Calculated mean nearest-neighbour distance, density and formation energy of crystals that contain gallium

The mean nearest-neighbour distance, density and formation energy shown here for 13 crystals that contain gallium are calculated values. VASP was used, with PBE as the method.

\begin{tabular}{lrrrr}
\hline
crystal & structure & mean nearest-neighbour distance (Å) & density (g/cm³) & formation energy (eV/atom) \\
\hline
AlGa2P3 & Cm & 2.381 & 3.4 & -0.483 \\
Al3GaAs3P & R3m & 2.444 & 3.7 & -0.467 \\
BaGaCuH6 & F-43m & 1.968 & 4.3 & -0.040 \\
Li3NbGa3O8 & R-3m & 2.079 & 4.7 & -1.952 \\
NaGa3 & Fm-3m & 2.963 & 4.8 & -0.009 \\
VGaSb4Se10 & Cm & 2.498 & 4.9 & -0.252 \\
Al2GaInN4 & Ama2 & 1.944 & 5.1 & -0.754 \\
Ga2In3Sb4As & Cm & 2.690 & 5.4 & -0.138 \\
AlGa3Au2P6 & Cm & 2.372 & 5.4 & -0.195 \\
Al3Ga3CoNiPt2 & Pm & 2.480 & 8.7 & -0.609 \\
Cr6GaPb & Pm-3 & 2.232 & 9.1 & 0.315 \\
ScGaAu & P6\_3mc & 2.707 & 9.2 & -0.732 \\
GaCu6Bi & Pmm2 & 2.584 & 9.3 & 0.063 \\
\hline
\end{tabular}

When the mean nearest-neighbour distance and the formation energy are compared across the table, no consistent relation is found. The highest formation energy in the table is found for Cr6GaPb (0.315 eV/atom), the lowest for Li3NbGa3O8 (-1.952 eV/atom).